Table of distance to the site's neighbours and maximum gap near the Fermi level for tin-doped crystals

This table gives calculated distance to the site's neighbours and maximum gap near the Fermi level for 8 tin-doped crystals. The calculations used LDA and were run in the unnamed plane-wave code.

| crystal | crystal structure | defect | mean distance to neighbours (Å) | max. gap near the Fermi level (eV) |
|---|---|---|---|---|
| GaTeCl | – | Sn-doped, sheet, cell of 36 atoms | 2.4098 | 1.1 |
| InPS4 | I-4 | Sn-doped, cell of 30 atoms | 2.3851 | 2.1 |
| MgSiO3 | R-3 | Sn-doped, cell of 70 atoms | 2.3132 | 3.4 |
| AlGaBi2O6 | R3 | Sn-doped, cell of 40 atoms | 2.2802 | 1.4 |
| Al3GaO6 | R3 | Sn-doped, cell of 40 atoms | 2.1668 | 3.5 |
| AlGa2N3 | P3m1 | Sn-doped, cell of 48 atoms | 2.0704 | 2.2 |
| InGaZnO4 | R3m | Sn-doped, cell of 28 atoms | 2.0200 | 0.9 |
| SrTiO3 | cubic perovskite | Sn-doped, cell of 40 atoms | 1.9936 | 1.9 |

Within this set, the maximum gap near the Fermi level does not follow the distance to the site's neighbours in any recognizable way. Values of the distance to the site's neighbours extend from 2.4098 Å in the case of Sn-doped GaTeCl to 1.9936 Å in the case of Sn-doped SrTiO3.